We report the mean nearest-neighbour distance and elastic constant C12 of 9 crystals of space group P-3m1. Every value results from a calculation with MACE-MPA-0 in MACE 0.3.16.

| crystal | mean nearest-neighbour distance (Å) | C12 (GPa) |
|---|---|---|
| GaInBi2O6 | 2.244 | 203 |
| NbV2O6 | 2.055 | 155 |
| Cs2SiSnO4 | 2.409 | 90 |
| Li2ZrN2 | 2.139 | 76 |
| Ba3Ta2PbO9 | 2.200 | 71 |
| CuAu5Sn6 | 2.801 | 69 |
| Fe5Ni | 2.540 | 62 |
| Ca2Zn5Ni5 | 2.564 | 55 |
| LiInTl2Cl6 | 2.703 | 10 |

The table spans elastic constant C12 values between 10 GPa, for LiInTl2Cl6, and 203 GPa, for GaInBi2O6. The elastic constant C12 and the mean nearest-neighbour distance run in opposite directions: where the elastic constant C12 is higher, the mean nearest-neighbour distance is usually smaller.

Compared with Li2ZrN2, GaInBi2O6 has a higher elastic constant C12 (203 GPa against 76 GPa), yet a larger mean nearest-neighbour distance (2.244 Å against 2.139 Å), contrary to the trend. We split the table into the 4 crystals that contain oxygen and the others. Their mean elastic constant C12 is 130 GPa and 54 GPa, respectively.